# Density of states near the Fermi level, outward shift of the neighbours and maximum shift of a host atom across point defects in crystals that contain selenium

Calculated density of states near the Fermi level, outward shift of the neighbours and maximum shift of a host atom for 9 point defects in crystals that contain selenium. Method: rev-vdW-DF2. Code: VASP 6.6.1.

```
crystal     crystal structure                                              defect  DOS within 0.4 eV of the Fermi level (states/eV per atom)  mean outward shift of neighbours (Å)  max. shift of a host atom (Å)
CrPtSe4                 P-3m1                 Se-on-Cr antisite, cell of 24 atoms                                                       0.31                                 0.108                          0.112
NbWSeS3                  P3m1                   S-on-W antisite, cell of 24 atoms                                                       0.50                                 0.061                          0.150
TaWSe2S2                 P3m1                         W vacancy, cell of 23 atoms                                                       0.65                                 0.021                          0.116
WSnSe2S2                 P3m1           S vacancy (next to 3 W), cell of 23 atoms                                                       0.36                                -0.007                          0.178
ZrMoTe2Se2                 Pm   Se-on-Te antisite (3-fold site), cell of 24 atoms                                                       0.50                                -0.015                          0.151
HfPtSe4                 P-3m1  Pt-on-Se antisite (next to 3 Hf), cell of 24 atoms                                                       0.07                                -0.104                          0.138
TaMoSeS3                 P3m1    Mo-on-S antisite (site 1 of 3), cell of 24 atoms                                                       0.24                                -0.157                          0.157
Nb2Mo2Se7S               P3m1   Mo-on-Se antisite (site 1 of 7), cell of 36 atoms                                                       0.53                                -0.161                          0.162
TaMoTe2Se2              P-6m2                 Mo-on-Te antisite, cell of 24 atoms                                                       0.34                                -0.191                          0.207
```

For outward shift of the neighbours, the Se-on-Cr antisite in CrPtSe4 is at the top with 0.108 Å and the Mo-on-Te antisite in TaMoTe2Se2 at the bottom with -0.191 Å. Most crystals here follow one pattern. The larger the maximum shift of a host atom, the smaller the outward shift of the neighbours. A few break it. The S vacancy in WSnSe2S2 is an exception with respect to the Pt-on-Se antisite in HfPtSe4. Its maximum shift of a host atom is larger (0.178 Å against 0.138 Å), but its outward shift of the neighbours is larger (-0.007 Å against -0.104 Å). Mean outward shift of the neighbours for the 4 crystals that contain molybdenum: -0.131 Å. For the rest: 0.016 Å.